### Ionisation energy, minimum direct gap and electron affinity for a set of films with (11-20) faces

Here are 7 films with (11-20) faces with their ionisation energy, minimum direct gap and electron affinity. None of these numbers were measured. They come from PBE+D3(BJ) calculations run in VASP 6.6.1. The structures themselves were not relaxed here. That was done before, with PBE.

| crystal | crystal structure | film | ionisation energy (eV) | minimum direct gap (eV) | electron affinity (eV) |
|---|---|---|---|---|---|
| Al5As2P3(11-20) | R3m | 7.9 Å | 5.57 | 1.5 | 4.287 |
| MgZnO2(11-20) | R-3m | 9.1 Å | 4.86 | 1.1 | 3.794 |
| GaAlAs2(11-20) | R3m | 6.1 Å | 5.19 | 0.5 | 4.839 |
| Al2O3(11-20) | R-3c | 9.6 Å | 6.94 | 3.2 | 3.715 |
| Cd2SeS(11-20) | P3m1 | 8.6 Å | 5.98 | 1.7 | 4.298 |
| RbKH2(11-20) | R-3m | 6.2 Å | 3.27 | 2.3 | 1.136 |
| BaCaF4(11-20) | R-3m | 8.4 Å | 6.45 | 5.5 | 0.937 |

The electron affinity and the minimum direct gap tend to move in opposite directions. Where the electron affinity is larger, the minimum direct gap is usually smaller. Not every crystal fits. Cd2SeS(11-20) has a larger electron affinity than MgZnO2(11-20), 4.298 eV against 3.794 eV. Yet its minimum direct gap is larger, 1.7 eV against 1.1 eV. At the top for minimum direct gap stands BaCaF4(11-20), with 5.5 eV. At the bottom stands GaAlAs2(11-20), with 0.5 eV.